For 13 point defects in crystals that contain molybdenum, the density of states near the Fermi level, maximum shift of a host atom and outward shift of the neighbours given below were calculated with PBEsol using VASP.

\begin{tabular}{lrrrrr}
\hline
crystal & crystal structure & defect & DOS within 0.4 eV of the Fermi level (states/eV per atom) & max. shift of a host atom (Å) & mean outward shift of neighbours (Å) \\
\hline
WMoSi4 & Cmmm & W-on-Mo antisite, cell of 36 atoms & 0.1 & 0.00 & 0.00 \\
Ta2WMoP4 & Cm & Mo-on-Ta antisite (site 1 of 2), cell of 24 atoms & 0.4 & 0.03 & -0.02 \\
Ti3MoSi4 & Pm & Ti-on-Mo antisite, cell of 32 atoms & 0.5 & 0.03 & 0.00 \\
Re3MoTe4S4 & R3m & S vacancy (next to 3 Re), cell of 23 atoms & 0.4 & 0.04 & -0.03 \\
WMo3N4 & P-3m1 & N vacancy (next to 3 Mo and 3 W), cell of 31 atoms & 0.4 & 0.06 & -0.01 \\
MoN & WC type & N vacancy, cell of 35 atoms & 0.5 & 0.07 & -0.01 \\
TiMo3N4 & P6\_3/mmc & Ti vacancy, cell of 31 atoms & 0.4 & 0.09 & 0.04 \\
MoSiC2 & P-4m2 & Si-on-Mo antisite, cell of 32 atoms & 0.6 & 0.12 & -0.11 \\
W2MoSi6 & Fmmm & Si-on-W antisite, cell of 27 atoms & 0.2 & 0.18 & 0.03 \\
Pt2MoSi3 & Pmc2\_1 & Pt-on-Mo antisite, cell of 24 atoms & 0.2 & 0.20 & 0.01 \\
TaAl7CuMo2 & Cm & Mo vacancy (next to 9 Al and 3 Cu), cell of 32 atoms & 0.4 & 0.23 & -0.04 \\
Hf2MoSiC4 & P3m1 & Si vacancy, cell of 31 atoms & 0.4 & 1.46 & 0.73 \\
TaW2MoN4 & P3m1 & Ta vacancy, cell of 31 atoms & 0.5 & 1.48 & -0.24 \\
\hline
\end{tabular}

The maximum shift of a host atom does not follow the density of states near the Fermi level in any clear way here. The maximum shift of a host atom ranges from 0.00 Å for the W-on-Mo antisite in WMoSi4 to 1.48 Å for the Ta vacancy in TaW2MoN4.